# Calculated Fermi velocity, density of states near the Fermi level and volume per atom of crystals of space group Amm2

For 6 crystals of space group Amm2, the Fermi velocity, density of states near the Fermi level and volume per atom were calculated with PBE using Quantum ESPRESSO and are given below.

| crystal | mean Fermi velocity (×10⁵ m/s) | DOS within 0.2 eV of the Fermi level (states/eV per atom) | volume per atom (Å³) |
|---|---|---|---|
| La2CdSn | 1.830 | 1.330 | 32.32 |
| La2CdGe | 1.996 | 1.129 | 29.46 |
| La2GaCd | 2.463 | 1.040 | 29.00 |
| YCoC2 | 2.293 | 0.405 | 12.04 |
| TiNbB2 | 4.317 | 0.409 | 11.05 |
| CrWB2 | 4.063 | 0.587 | 9.49 |

A general tendency is observed for the volume per atom to fall as the Fermi velocity rises. An exception is formed by La2GaCd and YCoC2: La2GaCd has the higher Fermi velocity (2.463 ×10⁵ m/s against 2.293 ×10⁵ m/s), yet its volume per atom is larger (29.00 Å³ against 12.04 Å³). The largest volume per atom in the table is found for La2CdSn (32.32 Å³), the smallest for CrWB2 (9.49 Å³).